### Films with (110) faces: work function and mean nearest-neighbour distance

Calculated with PBE in VASP 6.6.1: work function and mean nearest-neighbour distance of 12 films with (110) faces.

| crystal | crystal structure | film | work function (eV) | mean nearest-neighbour distance (Å) |
|---|---|---|---|---|
| LuAuSn(110) | half-Heusler | 9.4 Å | 3.9 | 2.85 |
| MnSb4(110) | C2/m | 7.9 Å | 4.5 | 2.70 |
| AlCoNi(110) | half-Heusler | 7.8 Å | 4.6 | 2.32 |
| ZnNi(110) | P4/mmm | 5.8 Å | 4.5 | 2.48 |
| LaMgAlAu(110) | F-43m | 7.6 Å | 3.5 | 2.97 |
| TiVBC(110) | – | 8 Å, Ti at the surface | 4.6 | 2.09 |
| FeN(110) | zinc blende | 7.5 Å | 5.1 | 1.79 |
| ZrNi(110) | Cmcm | 9.4 Å | 3.0 | 2.59 |
| Ni2SiGe(110) | Pmm2 | 6.9 Å | 4.7 | 2.36 |
| Fe2NiRu(110) | P4/mmm | 6.3 Å | 4.8 | 2.47 |
| LaHg(110) | CsCl type | 16.6 Å | 3.0 | 3.33 |
| LiInCdNi(110) | F-43m | 4.5 Å | 3.8 | 2.65 |

The table shows a tendency: a larger mean nearest-neighbour distance goes mostly with a smaller work function. LuAuSn(110) and ZrNi(110) go against this. LuAuSn(110) has the larger mean nearest-neighbour distance (2.85 Å against 2.59 Å), yet its work function is larger: 3.9 eV against 3.0 eV. Also against the tendency: Fe2NiRu(110) has a larger mean nearest-neighbour distance than TiVBC(110) (2.47 Å and 2.09 Å), while its work function is larger (4.8 eV and 4.6 eV).